Using Quantum ESPRESSO 7.5 and PBEsol, the maximum atomic spin moment and defect formation energy were calculated for 10 point defects in crystals that contain copper. The results are tabulated below.

| crystal | crystal structure | defect | max. spin moment of an atom (μB) | defect formation energy (eV) |
|---|---|---|---|---|
| Mn2Cu2SbAs | P4mm | Mn vacancy (next to 1 As, 4 Cu and 4 Sb), cell of 23 atoms | 3.47 | −0.878 |
| ScIn2Cu3O6 | C2/m | Cu vacancy (site 1 of 2), cell of 35 atoms | 0.11 | 1.143 |
| GaCuW2O8 | P2 | H interstitial, cell of 25 atoms | 0.28 | 0.544 |
| Cs2CuF6 | Fm-3m | N interstitial, cell of 37 atoms | 0.80 | 0.516 |
| AlGaCu2O4 | P-3m1 | Al vacancy, cell of 31 atoms | 0.23 | 9.446 |
| CoCu | R-3m | Cu vacancy, cell of 31 atoms | 1.73 | 1.669 |
| KCuO | I4/mmm | Cu interstitial, cell of 37 atoms | 0.11 | 2.100 |
| Na3CuO2 | Ibam | Na vacancy (4-fold site), cell of 23 atoms | 0.24 | 1.379 |
| Cu2PdO4 | I4_1/a | Cu vacancy (site 1 of 2), cell of 27 atoms | 0.11 | 3.051 |
| HfZnCu2S4 | I-4 | Zn-on-Hf antisite, cell of 32 atoms | 0.00 | 2.838 |

The defect formation energy is highest for the Al vacancy in AlGaCu2O4 and lowest for the Mn vacancy in Mn2Cu2SbAs, with values of 9.446 eV and −0.878 eV respectively. In general, the defect formation energy falls as the maximum atomic spin moment rises, though not in every case. The trend does not hold for the Al vacancy in AlGaCu2O4 and the Cu vacancy in ScIn2Cu3O6. Although the maximum atomic spin moment of the Al vacancy in AlGaCu2O4 is larger (0.23 μB compared with 0.11 μB), its defect formation energy of 9.446 eV is higher than the 1.143 eV of the Cu vacancy in ScIn2Cu3O6. The defects are neutral, and their energies refer to atoms exchanged with the pure elements.